This table covers 10 crystals of space group P4/mmm. The volume per atom and density shown for each were calculated with SevenNet-l3i5, with SevenNet 0.13.0 as the code.

| crystal | volume per atom (Å³) | density (g/cm³) |
|---|---|---|
| WMoSi4 | 13.64 | 7.95 |
| In2CoNi | 15.59 | 9.24 |
| HfW2GeO8 | 10.50 | 9.84 |
| InAuAs2 | 21.37 | 8.97 |
| Cr6PdRuN2 | 11.42 | 7.96 |
| Ca2Ti2O5 | 12.33 | 3.83 |
| Al5Cu3Pt2 | 13.78 | 8.63 |
| Sr2TaBiO6 | 15.64 | 7.02 |
| Sr3Ti2PbO9 | 13.37 | 5.88 |
| FePd6Pt | 15.01 | 12.30 |

Of all the crystals listed, FePd6Pt has the highest density at 12.30 g/cm³, while Ca2Ti2O5 has the lowest at 3.83 g/cm³. Comparing the density with the volume per atom across the table shows no clear pattern. The relation used here is simple: density is mean atomic mass divided by volume per atom, and with u and Å³ the conversion to g/cm³ is a factor of 1.6605. Among the 4 crystals that contain oxygen, the mean density comes to 6.64 g/cm³. The other crystals reach a mean of 9.18 g/cm³.

Keep in mind that these calculations say nothing about whether each crystal can actually be made. Some are known only on paper.